Crystals that contain phosphorus compared by density and volume per atom

For 9 crystals that contain phosphorus, the density and volume per atom listed here come from calculations with PBE, carried out in VASP 6.6.1. The mean atomic mass shown alongside follows from the formula alone and is not a calculated result.

```
crystal        density (g/cm³)  mean atomic mass (u)  volume per atom (Å³)
InP (I-4m2)                4.6                    73                  26.5
MgReP3 (C2/m)              6.3                    61                  16.1
Ge2P (P6/mmm)              5.4                    59                  18.0
RuP7 (Fm-3m)               4.6                    40                  14.2
Sc4BP3 (P2/m)              3.4                    35                  17.5
NaP2 (I4/mmm)              2.4                    28                  19.5
P3C (Pm-3n)                3.4                    26                  12.9
AlB2P3 (P31m)              2.7                    24                  14.6
BP (P6_222)                3.2                    21                  10.8
```

The largest volume per atom in the table belongs to InP, at 26.5 Å³, while BP sits at the other end with 10.8 Å³. Broadly speaking, a higher mean atomic mass goes hand in hand with a larger volume per atom in this table. Not every crystal follows suit. Although MgReP3 exceeds NaP2 in mean atomic mass, with 61 u against 28 u, its volume per atom of 16.1 Å³ is smaller than that of NaP2, which is 19.5 Å³. It is typical for PBE to give slightly larger volumes than measured, and the densities are correspondingly a little too low.